I calculated work function and density of states near the Fermi level for 9 films with (110) faces with r2SCAN, using VASP 6.6.1. The results are collected in the table below. For the structures, I used those obtained earlier by relaxation with PBE.

| crystal | crystal structure | film | work function (eV) | DOS within 0.2 eV of the Fermi level (states/eV per atom) |
|---|---|---|---|---|
| LaHg(110) | CsCl type | 8.3 Å | 3.22 | 1.05 |
| MgCd(110) | Pmma | 4.1 Å | 3.66 | 0.47 |
| LiPd2Sb(110) | Heusler | 11.3 Å | 4.27 | 0.40 |
| Mo(110) | bcc | 11.2 Å | 4.49 | 0.74 |
| Ta(110) | bcc | 4.7 Å | 4.67 | 1.51 |
| GePb(110) | zinc blende | 6.8 Å | 4.74 | 0.38 |
| FeN(110) | zinc blende | 10.5 Å | 5.02 | 0.62 |
| NiPtRu2(110) | P4mm | 5.7 Å | 5.03 | 1.18 |
| Li2GaPTe(110) | P4/mmm | 5.1 Å | 5.17 | 0.51 |

No clear connection between the work function and the density of states near the Fermi level shows up in these results. A pair with similar work function but distinct density of states near the Fermi level is Ta(110) (4.67 eV, 1.51 states/eV per atom) and GePb(110) (4.74 eV, 0.38 states/eV per atom). The largest value of density of states near the Fermi level in this set, 1.51 states/eV per atom, is that of Ta(110). The smallest, 0.38 states/eV per atom, is that of GePb(110).